# Calculated volume per atom, density and formation energy of crystals of space group R3m

The volume per atom, density and formation energy of 11 crystals of space group R3m appear in the table that follows. They come from calculations with LDA, carried out in CP2K 2026.2. The mean atomic mass is simply worked out from the formula, and so stands apart from the calculated values.

| crystal | volume per atom (Å³) | density (g/cm³) | mean atomic mass (u) | formation energy (eV/atom) |
|---|---|---|---|---|
| InSe | 28.205 | 5.705 | 96.90 | -0.4960 |
| AlIn3Sb3N | 26.427 | 5.896 | 93.84 | -0.0321 |
| SnPbCS | 23.360 | 6.575 | 92.50 | 0.5301 |
| In5As4P | 27.072 | 5.550 | 90.48 | -0.2082 |
| GeSnAs2 | 28.010 | 5.057 | 85.30 | 0.1449 |
| In7AsP6 | 25.278 | 4.995 | 76.04 | -0.2151 |
| Al6InSb5P2 | 26.544 | 4.234 | 67.68 | -0.2254 |
| Si12Ge3Sn | 20.678 | 3.381 | 42.10 | 0.0488 |
| ScZnInO4 | 12.270 | 5.590 | 41.31 | -2.4531 |
| MgSiAsP | 21.882 | 3.003 | 39.57 | -0.0972 |
| Si4SnC5 | 11.069 | 4.367 | 29.11 | 0.0699 |

At one end of the range of formation energies stands SnPbCS, with 0.5301 eV/atom. At the other end is ScZnInO4, with -2.4531 eV/atom. In this table there is no clear relation between the formation energy and the volume per atom. If we group together the 6 crystals that contain indium, their formation energies average -0.6050 eV/atom. The other crystals average 0.1393 eV/atom.